The rows hold 10 crystals of space group Cm. Their effective hole mass, formation energy and effective electron mass are calculated values, obtained with PBE+D3 in SIESTA. Mean atomic masses follow from the formulas. They are not results of the calculations.

| crystal | mean atomic mass (u) | hole mass (mₑ) | formation energy (eV/atom) | electron mass (mₑ) |
|---|---|---|---|---|
| Mg2Zn3CdO6 | 37.76 | 0.738 | -1.9202 | 0.21 |
| MgZnCdO3 | 41.68 | 0.607 | -1.8487 | 0.19 |
| AlGaInP3 | 50.74 | 0.284 | -0.4182 | 0.16 |
| MgZnSe2 | 61.91 | 0.389 | -0.9546 | 0.15 |
| MgZn3Se4 | 67.04 | 0.317 | -0.7892 | 0.12 |
| AlGa5As6 | 68.76 | 0.087 | -0.3812 | 0.03 |
| Ga2In2Se3S | 79.76 | 0.160 | -0.6060 | 0.09 |
| Be3Cd4Te6Se | 94.37 | 0.297 | -0.2818 | 0.14 |
| Cd5Pb3Te8 | 137.78 | 0.571 | -0.3263 | 0.21 |
| Bi2IBr | 156.19 | 0.516 | -0.7031 | 0.28 |

Be3Cd4Te6Se has the highest formation energy in the table, -0.2818 eV/atom. Mg2Zn3CdO6 has the lowest formation energy, -1.9202 eV/atom. Sort the rows by formation energy, and the mean atomic mass mostly rises along with it. One exception is AlGa5As6. Its formation energy is higher than that of Bi2IBr, -0.3812 eV/atom against -0.7031 eV/atom. Yet its mean atomic mass is lower, 68.76 u against 156.19 u. Averaged over the 4 crystals that contain zinc, the formation energy is -1.3782 eV/atom. Over all other crystals it is -0.4528 eV/atom.